Each row holds one of 12 crystals that contain nickel. The columns give volume per atom and net spin moment per atom. The values come from calculations with PBEsol in VASP.

```
crystal      structure  volume per atom (Å³)  net moment per atom (μB)
Co2NiSn        Heusler                 12.48                      0.61
Fe9NiSn2          Cmmm                 12.45                      1.78
K2NiO2          I4/mmm                 19.39                      0.40
GdNi3B           Pm-3m                 12.68                      1.45
Li2VNiS4          C2/m                 14.69                      0.08
ScNi3       Cu3Au type                 12.19                      0.13
Co2NiPd           Pmmm                 11.57                      1.13
Tl2NiSnTe4       I-42m                 28.37                      0.07
Fe5Ni             Cmmm                 10.83                      1.94
Fe3Ni             Cmmm                 10.86                      1.88
Co3Ni3PtW        P-4m2                 11.48                      0.40
MnNiRhGe         F-43m                 12.69                      1.02
```

A larger volume per atom mostly goes with a smaller net spin moment per atom. This is a tendency, not a strict rule. One exception is GdNi3B. Its volume per atom of 12.68 Å³ exceeds the 11.48 Å³ of Co3Ni3PtW. Its net spin moment per atom, 1.45 μB, is nevertheless larger than the 0.40 μB of Co3Ni3PtW.

At 1.94 μB, Fe5Ni has the largest net spin moment per atom in the table. At the other end stands Tl2NiSnTe4, with 0.07 μB. Averaged over the 3 crystals that contain iron, the net spin moment per atom is 1.87 μB. Averaged over the others, it is 0.59 μB.